The table lists the density and volume per atom of 15 crystals that contain rhenium, all calculated with PET-OMAD-S in UPET.

| crystal | structure | density (g/cm³) | volume per atom (Å³) |
|---|---|---|---|
| CrReS6 | P4/m | 4.7 | 18.92 |
| ReMoO6 | P4/mmm | 5.9 | 13.39 |
| Sr2LiReO6 | P4/mmm | 6.4 | 12.00 |
| TiVRe | Imma | 10.5 | 15.08 |
| Re3Bi2S3 | P-62m | 11.7 | 19.04 |
| VAlRe2 | F-43m | 13.4 | 13.96 |
| Hf2ZnRe | Heusler | 14.6 | 17.25 |
| Ru3Re | P6_3/mmc | 14.9 | 13.59 |
| TaVRe | Imma | 15.1 | 15.34 |
| ReB | Cmcm | 16.4 | 9.97 |
| RuRe | R-3m | 17.0 | 14.01 |
| ReW6Mo | P2/m | 18.5 | 15.52 |
| TaRe | P4/nmm | 19.1 | 15.99 |
| Re3N | P-6m2 | 19.7 | 12.09 |
| OsRe7 | P-6m2 | 21.4 | 14.46 |

The largest volume per atom belongs to Re3Bi2S3 (19.04 Å³), the smallest volume per atom to ReB (9.97 Å³). For these crystals, the volume per atom and the density appear unrelated. The density of a crystal is its mean atomic mass over its volume per atom. Taking mass in u and volume in Å³, the factor 1.6605 converts the quotient to g/cm³. Nearly the same volume per atom does not mean the same density, as Sr2LiReO6 (12.00 Å³, 6.4 g/cm³) and Re3N (12.09 Å³, 19.7 g/cm³) show.